This table contains 10 crystals of space group Amm2. Their lattice parameter b, Debye temperature, bulk modulus and lattice parameter c were not taken from experiment but calculated with Stillinger-Weber in LAMMPS.

```
crystal       b (Å)  elastic Debye temperature (K)  bulk modulus (GPa)  c (Å)
Zn2Cd2Te2SeS  8.521                          245.4                59.6  12.18
Cd4SeS3       8.328                          309.0                59.1  11.78
Zn4TeS3       7.932                          330.1                88.5  11.21
ZnCd3Te3Se    8.879                          207.2                47.3  12.57
Zn4TeSeS2     8.027                          317.7                85.6  11.34
Zn4Te3Se      8.476                          240.7                65.5  12.01
Zn4TeSe2S     8.099                          300.7                79.5  11.48
Hg4TeSeS2     8.560                          169.9                55.6  12.20
Cd4TeSeS2     8.563                          263.2                54.1  12.12
ZnCd3Te2Se2   8.705                          225.2                51.9  12.42
```

The Debye temperature ranges from 169.9 K for Hg4TeSeS2 to 330.1 K for Zn4TeS3. Crystals with a higher Debye temperature tend to have a smaller lattice parameter c. One deviation is found for Zn2Cd2Te2SeS and Zn4Te3Se. The Debye temperature is 245.4 K for Zn2Cd2Te2SeS and 240.7 K for Zn4Te3Se, while the lattice parameter c is 12.18 Å and 12.01 Å, so the lattice parameter c of Zn2Cd2Te2SeS is larger despite its higher Debye temperature. Of the crystals listed, 7 contain sulfur. Their mean Debye temperature is 276.6 K, against 224.4 K for the remaining entries.